We calculated the formation energy and band gap of 12 crystals that contain oxygen with PBE, using Quantum ESPRESSO. The table collects the results. Unlike the other columns, the mean atomic mass is taken from the formula alone.

| crystal | formation energy (eV/atom) | mean atomic mass (u) | band gap (eV) |
|---|---|---|---|
| BaTi2SnO6 (Pmm2) | -2.704 | 45 | 1.78 |
| BaSrZr2O6 (Fm-3m) | -3.268 | 50 | 3.25 |
| NbW2O8 (Amm2) | -2.248 | 54 | 0.00 |
| Ti2FeRuO6 (R3) | -2.059 | 35 | 0.00 |
| AlNi2O4 (spinel) | -1.464 | 30 | 0.00 |
| YAl2BiO6 (P-3m1) | -2.564 | 45 | 1.97 |
| ZrHf2Pb3O9 (Pm) | -2.527 | 81 | 2.66 |
| Ba2TaSnO6 (P4/mmm) | -2.534 | 67 | 0.00 |
| Y2BiO2 (I4/mmm) | -2.701 | 84 | 0.00 |
| Ti2N2O (Cmc2_1) | -1.850 | 28 | 2.11 |
| HfSn3O8 (C2) | -1.780 | 55 | 2.59 |
| Zn2GeO4 (I-42m) | -1.511 | 38 | 2.00 |

BaTi2SnO6 and Y2BiO2 have nearly the same formation energy, -2.704 eV/atom and -2.701 eV/atom, but clearly different band gaps: 1.78 eV against 0.00 eV. Knowing the formation energy of a crystal in this table tells us little about its band gap.